# Ionisation energy, electron affinity and band gap computed for a set of films with (110) faces that contain selenium

The table lists the ionisation energy, electron affinity and band gap of 18 films with (110) faces that contain selenium, calculated with HSE06@PBE in GPAW. Before these calculations, the structures were relaxed with PBE.

\begin{tabular}{lrrrrr}
\hline
crystal & crystal structure & film & ionisation energy (eV) & electron affinity (eV) & band gap (eV) \\
\hline
CaSeO3(110) & Pnma & 5.2 Å & 7.371 & 1.4 & 6.01 \\
Y2Si2SeO6(110) & – & 11 Å, Se at the surface & 7.213 & 2.2 & 5.03 \\
Na2Se(110) & – & 10 Å, Na at the surface & 5.255 & 2.4 & 2.85 \\
ZnBeSe2(110) & I-42d & 3.9 Å & 6.797 & 2.8 & 4.03 \\
NaLiSe(110) & – & 10 Å, Li at the surface & 5.912 & 2.8 & 3.12 \\
Pb2SeS(110) & P4mm & 12.3 Å & 4.839 & 3.2 & 1.67 \\
Pb3SeS2(110) & I4/mmm & 12.2 Å & 4.810 & 3.2 & 1.62 \\
PbSe(110) & rock salt & 13.1 Å & 5.040 & 3.6 & 1.40 \\
SiSe2(110) & I-42d & 8.5 Å & 6.828 & 4.0 & 2.81 \\
GaAgSe2(110) & I-42d & 8.6 Å & 6.403 & 4.2 & 2.22 \\
Cd3TeSe2(110) & – & 13 Å, Te at the surface & 5.738 & 4.2 & 1.54 \\
Cd2TeSe(110) & – & 9 Å, Se at the surface & 5.925 & 4.2 & 1.72 \\
Cd5Te3Se2(110) & – & 12 Å, Se at the surface & 5.832 & 4.3 & 1.57 \\
Cd2SeS(110) & – & 9 Å, S at the surface & 6.434 & 4.4 & 2.07 \\
CdSe(110) & zinc blende & 13.2 Å & 6.250 & 4.4 & 1.81 \\
SnSe2(110) & I-42d & 8.9 Å & 6.799 & 4.6 & 2.17 \\
Hg3TeSe2(110) & – & 7 Å, Se at the surface & 5.800 & 4.8 & 0.98 \\
NaAgSe(110) & – & 10 Å, Ag at the surface & 6.173 & 4.8 & 1.34 \\
\hline
\end{tabular}

Na2Se(110) and SiSe2(110) have nearly the same band gap (2.85 eV and 2.81 eV) but clearly different electron affinities (2.4 eV and 4.0 eV). Crystals with a larger band gap tend to have a smaller electron affinity. Compared with PbSe(110), SnSe2(110) goes against the tendency. Its band gap is larger (2.17 eV against 1.40 eV), but its electron affinity is larger (4.6 eV against 3.6 eV).